The table below lists the defect formation energy, outward shift of the neighbours and maximum shift of a host atom of 14 point defects in crystals that contain selenium, calculated with SevenNet-0 in SevenNet.

| crystal | crystal structure | defect | defect formation energy (eV) | mean outward shift of neighbours (Å) | max. shift of a host atom (Å) |
|---|---|---|---|---|---|
| Mg2HgTe2Se | I-4m2 | Hg-on-Mg antisite, +2.4% biaxial strain in the (001) plane, cell of 30 atoms | 1.740 | 0.099 | 0.106 |
| Mg2SeS | R3m | Se-on-S antisite (site 2 of 2), cell of 32 atoms | 0.299 | 0.087 | 0.116 |
| SrMgSe2 | R-3m | Mg vacancy, −1.5% biaxial strain in the (0001) plane, cell of 27 atoms | 4.068 | 0.110 | 0.119 |
| Mg4Te3Se | P3m1 | Mg vacancy (site 3 of 4), −1% biaxial strain in the (0001) plane, cell of 31 atoms | 3.110 | −0.026 | 0.132 |
| AlAgTeSe | I2_12_12_1 | Al-on-Te antisite, cell of 32 atoms | 2.127 | −0.083 | 0.180 |
| BaPbSeS | R3m | Pb vacancy, cell of 27 atoms | 1.958 | 0.170 | 0.222 |
| MgPb3Te2Se2 | R-3m | Pb-on-Se antisite, cell of 32 atoms | 1.990 | 0.129 | 0.224 |
| CuBiSeO | P4/nmm | Bi-on-Cu antisite, cell of 32 atoms | 1.476 | 0.245 | 0.310 |
| Bi2SeO2 | I4/mmm | Se-on-Bi antisite, cell of 25 atoms | 2.695 | 0.034 | 0.341 |
| AlTlSeS | R3m | Se vacancy, cell of 27 atoms | 0.742 | 0.287 | 0.394 |
| ZnCd5Te3Se3 | Cm | Cd vacancy (site 1 of 5), cell of 35 atoms | 1.781 | −0.176 | 0.444 |
| SrTiSeO2 | P4mm | O vacancy, cell of 29 atoms | 3.715 | 0.537 | 0.550 |
| CaSeO4 | I4_1/a | Se vacancy, cell of 23 atoms | 5.594 | −0.389 | 1.287 |
| Hg6Te3Se2S | P3m1 | Se vacancy (site 1 of 2), cell of 35 atoms | 1.072 | −0.219 | 2.378 |

Knowing the outward shift of the neighbours of a crystal in this table says little about its defect formation energy. For the 4 entries that contain sulfur, the defect formation energy averages 1.018 eV. For all other entries it averages 2.830 eV.